### Results for films that contain indium: surface energy, mean nearest-neighbour distance and ionisation energy

Calculated values of surface energy, mean nearest-neighbour distance and ionisation energy are given for 13 films that contain indium. All calculations were carried out in GPAW at the PBE level.

```
crystal            crystal structure    film  surface energy (J/m²)  mean nearest-neighbour distance (Å)  ionisation energy (eV)
InAs(11-20)                 wurtzite   8.7 Å                   0.39                               2.6448                   5.088
AlGa3InAs5(010)                   Cm   4.1 Å                   0.45                               2.4572                   5.300
AlInCu2O4(010)                  C2/m   6.2 Å                   0.75                               1.8847                   4.780
YScInN3(010)                    Imm2   9.5 Å                   0.88                               2.2738                   3.885
In2SbP(11-20)                   P3m1   8.9 Å                   0.30                               2.6236                   4.950
In2AsP(11-20)                    R3m   8.6 Å                   0.50                               2.5798                   5.073
In2PN(11-20)                    P3m1   5.8 Å                   0.54                               2.2323                   5.176
InN(11-20)                  wurtzite   5.4 Å                   1.31                               2.1102                   5.195
GaIn2SbAs2(010)                 Imm2  13.1 Å                   0.47                               2.5931                   4.572
InSb(11-20)                 wurtzite   7.0 Å                   0.33                               2.8481                   4.915
GaIn2Sb2As(11-20)               P3m1   4.5 Å                   0.31                               2.6399                   4.934
In2CS(11-20)                     R3m   5.8 Å                   0.81                               2.2596                   4.765
Al2InAs3(11-20)                 P3m1   6.2 Å                   0.62                               2.4985                   5.232
```

From these values, no systematic dependence of the surface energy on the ionisation energy can be identified. Although the ionisation energy is almost equal for In2PN(11-20) and InN(11-20), at 5.176 eV and 5.195 eV, the surface energy differs markedly: 0.54 J/m² for In2PN(11-20) against 1.31 J/m² for InN(11-20). Of all entries, AlGa3InAs5(010) has the highest ionisation energy, at 5.300 eV, and YScInN3(010) the lowest, at 3.885 eV.